Calculated transverse speed of sound, minimum optical phonon frequency, band gap and Poisson's ratio for crystals that contain fluorine

The table lists the transverse speed of sound, minimum optical phonon frequency, band gap and Poisson's ratio of 6 crystals that contain fluorine, calculated with PBE+D3(BJ) in SIESTA.

```
crystal            transverse speed of sound (km/s)  min. optical phonon at Γ (cm⁻¹)  band gap (eV)  Poisson's ratio
KAgSnF6 (F-43m)                                1.35                           -84.35          1.531            0.416
KAgSiF6 (F-43m)                                2.04                           -57.16          3.376            0.368
KAgGeF6 (F-43m)                                1.67                           -51.22          2.129            0.385
BaLiTeF (P4/nmm)                               2.24                            74.74          2.890            0.252
CaPbF4 (R-3m)                                  2.19                            86.09          4.676            0.333
K2MgH2F2 (I4/mmm)                              3.21                           110.70          4.753            0.238
```

The order by transverse speed of sound is the exact reverse of the order by Poisson's ratio. In this table a negative frequency denotes an imaginary mode. Its presence means the structure is unstable as given.